What follows is a table of 8 crystals that contain aluminium with their band gap and bulk modulus, each value calculated with PBEsol in the unnamed code.

```
crystal    structure  band gap (eV)  bulk modulus (GPa)
AlGaTeS2          Cc            1.9               27.59
AlGa2AsP2       P3m1            1.2               80.44
AlB3As2P2       Fmm2            0.5              126.55
Al3B2AsP4        R3m            0.2               97.69
Al10WMo         P321            0.0              130.22
Al2NiRh         C2/m            0.0              170.91
AlGa3PN3          Cm            0.0              147.81
Al2NiPt       I4/mmm            0.0              178.38
```

The bulk modulus tends to move opposite to the band gap, in the sense that crystals whose band gap is larger mostly have a lower bulk modulus. Not every pair fits, though. AlB3As2P2 has a band gap of 0.5 eV and Al3B2AsP4 one of 0.2 eV, so AlB3As2P2 is the one with the larger band gap, and still its bulk modulus of 126.55 GPa is higher than the 97.69 GPa of Al3B2AsP4. The mean band gap is 1.0 eV for the 3 crystals that contain gallium and 0.1 eV for all the others.